## Crystals that contain lithium compared by density and volume per atom

For 15 crystals that contain lithium, the density and volume per atom shown below come from calculations with PET-OMAD-S, run in UPET 0.3.1. The mean atomic mass is not a result of the calculations. It follows directly from the chemical formula.

```
crystal       structure  mean atomic mass (u)  density (g/cm³)  volume per atom (Å³)
LiB            P6_3/mmc                  8.88             1.38                  10.6
Li4SO            P4/mmm                 12.64             1.84                  11.4
Li8TiO6             R-3                 13.29             2.70                   8.2
Li2NbF6           P-31m                 24.53             3.78                  10.8
LiGaO2           Pna2_1                 27.17             4.19                  10.8
LiInSe2           I-42d                 69.93             4.49                  25.8
LiVO2              R-3m                 22.47             4.56                   8.2
Li2Sn2C3            R3m                 41.05             4.92                  13.9
Li2La2Ti3O10     I4/mmm                 35.02             5.08                  11.4
Li3Al2Bi2          C2/m                 70.39             5.15                  22.7
Li2CdAg           F-43m                 58.54             5.74                  16.9
BaLiLaTeO6        F-43m                 50.68             6.38                  13.2
Li4GaAu2Pb          R3m                 87.33             8.93                  16.2
Li2TlAu           F-43m                103.81             9.89                  17.4
LiAuRh2Pb8         P422                172.28            12.50                  22.9
```

By and large, the higher the density, the higher the mean atomic mass. Not every pair fits. With a density of 5.08 g/cm³, Li2La2Ti3O10 is ahead of LiInSe2 at 4.49 g/cm³, but its mean atomic mass of 35.02 u is lower than the 69.93 u of LiInSe2. Although the atoms of LiInSe2 are heavier, it is the less dense of the two, because they take up more room: 25.8 Å³ per atom against 11.4 Å³ for Li2La2Ti3O10. LiVO2 and LiGaO2 break the pattern too: LiVO2 has the higher density of the two (4.56 g/cm³ against 4.19 g/cm³), yet its mean atomic mass of 22.47 u is lower than the 27.17 u of LiGaO2. Despite the heavier atoms of LiGaO2, its density falls below that of LiVO2. The reason is that each of its atoms takes up 10.8 Å³, compared with 8.2 Å³ for LiVO2. Looking at density alone, LiAuRh2Pb8 leads with 12.50 g/cm³, and LiB trails with 1.38 g/cm³.